Films with (11-20) faces: band gap and surface energy

The table lists 13 films with (11-20) faces with their band gap and surface energy. I calculated all values with PBEsol in VASP.

| crystal | crystal structure | film | band gap (eV) | surface energy (J/m²) |
|---|---|---|---|---|
| Zr2Hf2CN3(11-20) | R3m | 4.8 Å | 0.000 | 3.285 |
| TiNbN2(11-20) | P-6m2 | 7.3 Å | 0.000 | 2.868 |
| TiWC2(11-20) | P-6m2 | 7.2 Å | 0.000 | 2.462 |
| NbAlMo(11-20) | P3m1 | 9.0 Å | 0.000 | 2.353 |
| HfC(11-20) | P6_3mc | 9.4 Å | 0.000 | 2.146 |
| VAl(11-20) | WC type | 5.5 Å | 0.000 | 2.069 |
| Al2O3(11-20) | R-3 | 9.6 Å | 3.679 | 1.882 |
| Si3C(11-20) | R3m | 5.0 Å | 0.000 | 1.178 |
| KLiNb2Se4(11-20) | P-3m1 | 8.8 Å | 0.404 | 1.005 |
| LiCdSn(11-20) | P6_3/mmc | 7.2 Å | 0.000 | 0.532 |
| Zn3SeS2(11-20) | R3m | 3.9 Å | 2.937 | 0.362 |
| ZnCdHgSe3(11-20) | P3m1 | 4.2 Å | 1.721 | 0.228 |
| AlAuTe2(11-20) | P3m1 | 6.6 Å | 0.466 | 0.111 |

As a rule, the surface energy is lower where the band gap is larger, with some exceptions. Compare Al2O3(11-20) with LiCdSn(11-20): Al2O3(11-20) has the larger band gap (3.679 eV versus 0.000 eV), but a surface energy (1.882 J/m²) that is higher than that of LiCdSn(11-20) (0.532 J/m²).